The table below lists minimum direct gap, shear modulus and bulk modulus for 6 crystals that contain oxygen. All values were calculated with AM05 in Quantum ESPRESSO.

| crystal | minimum direct gap (eV) | shear modulus (GPa) | bulk modulus (GPa) |
|---|---|---|---|
| WO3 (ReO3 type) | 1.59 | 130.7 | 245 |
| LuYO3 (P3m1) | 4.52 | 46.4 | 154 |
| HfO2 (fluorite) | 3.80 | 117.5 | 262 |
| WO3 (P4/nmm) | 0.56 | 95.6 | 170 |
| TiO2 (fluorite) | 1.87 | 88.9 | 267 |
| TiCO4 (F-43m) | 3.85 | 35.3 | 138 |

As a general tendency, the shear modulus is lower in crystals whose minimum direct gap is larger. For WO3 (ReO3 type) and WO3 (P4/nmm) the pattern is reversed: WO3 (ReO3 type) leads in minimum direct gap (1.59 eV against 0.56 eV), yet its shear modulus is higher (130.7 GPa against 95.6 GPa). At the two ends of the minimum direct gap range sit LuYO3, with 4.52 eV, and WO3 (P4/nmm), with 0.56 eV.